The table below lists the degree of spin polarisation near the Fermi level and Fermi velocity of 7 elemental crystals. I calculated all values with r2SCAN in VASP. I took the crystal structures from earlier relaxations with PBE.

| crystal | structure | degree of spin polarisation (%) | mean Fermi velocity (×10⁵ m/s) |
|---|---|---|---|
| Mn | bcc | 78.0 | 2.4 |
| Ni | fcc | 77.9 | 3.3 |
| Co | bcc | 71.8 | 4.9 |
| Fe | fcc | 66.9 | 4.3 |
| Fe | bcc | 66.7 | 4.5 |
| Co | P6_3/mmc | 63.3 | 3.9 |
| Co | fcc | 60.3 | 5.4 |

I find the highest degree of spin polarisation near the Fermi level for Mn (78.0 %) and the lowest for Co (fcc) (60.3 %). The degree of spin polarisation near the Fermi level and the Fermi velocity tend to move in opposite directions: where the degree of spin polarisation near the Fermi level is higher, the Fermi velocity is mostly lower. Not every pair follows this. For Co (bcc) the degree of spin polarisation near the Fermi level is 71.8 % and for Co (P6_3/mmc) it is 63.3 %, so Co (bcc) has the higher degree of spin polarisation near the Fermi level, yet the Fermi velocity of Co (bcc), 4.9 ×10⁵ m/s, is higher than that of Co (P6_3/mmc), 3.9 ×10⁵ m/s. The 3 crystals that contain cobalt have a mean degree of spin polarisation near the Fermi level of 65.1 %. For the others the mean is 72.4 %.